For 10 crystals that contain indium, the density, volume per atom and formation energy were calculated with PET-OMAD-S using UPET, and the results are collected in the following table. As for the mean atomic mass, it follows from the formula rather than from the calculations.

| crystal | structure | density (g/cm³) | volume per atom (Å³) | formation energy (eV/atom) | mean atomic mass (u) |
|---|---|---|---|---|---|
| Ga5In3As8 | Amm2 | 5.4 | 24.72 | -0.253 | 81 |
| Ga2In4As3P3 | Cm | 5.1 | 24.93 | -0.230 | 76 |
| AlInAsP | Cm | 4.3 | 23.96 | -0.346 | 62 |
| In4Sb3N | Amm2 | 6.1 | 28.75 | 0.144 | 105 |
| YAl2In2N5 | I-4m2 | 5.4 | 13.72 | -0.801 | 44 |
| In2AsP | R3m | 5.2 | 26.78 | -0.194 | 84 |
| Ga3In2As3P2 | Imm2 | 5.1 | 23.74 | -0.265 | 73 |
| GaInTe2 | Pmn2_1 | 6.6 | 27.69 | -0.237 | 110 |
| AlIn2P3 | Cc | 4.1 | 23.58 | -0.317 | 58 |
| In8SbAs4P3 | R3m | 5.3 | 27.89 | -0.166 | 90 |

At one end of the range lies In4Sb3N, with a volume per atom of 28.75 Å³. At the other lies YAl2In2N5, with 13.72 Å³. In most cases, a crystal with a larger volume per atom also has a higher mean atomic mass. Compared with Ga5In3As8, Ga2In4As3P3 has the larger volume per atom (24.93 Å³ against 24.72 Å³). Even so, its mean atomic mass is lower: 76 u against 81 u.